Results for crystals that contain bromine: volume per atom and band gap

The table below holds the volume per atom and band gap of 11 crystals that contain bromine, obtained from PBE+D3(BJ) calculations performed in the unnamed plane-wave code.

| crystal | structure | volume per atom (Å³) | band gap (eV) |
|---|---|---|---|
| NbPBr | P-6m2 | 19.36 | 0.00 |
| Zn6As3BrCl2 | P31m | 24.23 | 0.00 |
| Ru2Br3Cl3 | Pm | 24.48 | 0.00 |
| AlAuBr4 | R-3m | 25.09 | 0.00 |
| CuBr2 | P4/mmm | 29.63 | 0.00 |
| TaSbBr8 | P2/m | 31.40 | 0.36 |
| NbSe2Br2 | C2/m | 25.13 | 0.62 |
| Ti3Br4Cl2F6 | C2/m | 24.14 | 0.72 |
| AuBr | I4_1/amd | 28.03 | 1.73 |
| HfBrN | Pmmn | 21.10 | 2.11 |
| Sb2Br3Cl3 | Pm | 33.12 | 2.90 |

No consistent trend connects the volume per atom with the band gap here.